## Table of minimum direct gap, effective hole mass and effective electron mass for crystals that contain tantalum

The table lists the minimum direct gap, effective hole mass and effective electron mass of 10 crystals that contain tantalum, calculated with r2SCAN in VASP. The crystal structures were relaxed beforehand with PBE, a different method from the one used for these values.

| crystal | minimum direct gap (eV) | hole mass (mₑ) | electron mass (mₑ) |
|---|---|---|---|
| TaInO4 (P2/c) | 4.24 | 2.06 | 1.0 |
| TaSi2BiO8 (I-4m2) | 2.01 | 0.59 | 1.4 |
| LuTaO4 (I4_1md) | 3.97 | 3.14 | 2.6 |
| NaLiTa2O6 (R3) | 3.80 | 2.55 | 0.9 |
| Li3TaTe4O12 (P1) | 3.53 | 2.55 | 1.4 |
| ScTaSi2O8 (I-4m2) | 4.26 | 2.53 | 1.9 |
| Na2TaNbO6 (P4/m) | 2.61 | 1.64 | 0.5 |
| Ca2TaBiO6 (I4/m) | 2.87 | 0.49 | 0.7 |
| Li2TaNbO6 (P4/m) | 2.75 | 1.75 | 0.5 |
| Li2TaSbO6 (R-3) | 3.75 | 2.31 | 0.6 |

Looking at the minimum direct gap column, the largest value belongs to ScTaSi2O8 (4.26 eV) and the smallest to TaSi2BiO8 (2.01 eV). In most cases, a crystal with a larger effective hole mass also has a larger minimum direct gap. The tendency does not hold for Li3TaTe4O12 and TaInO4: Li3TaTe4O12 has the larger effective hole mass, 2.55 mₑ against 2.06 mₑ, but a smaller minimum direct gap, 3.53 eV against 4.24 eV.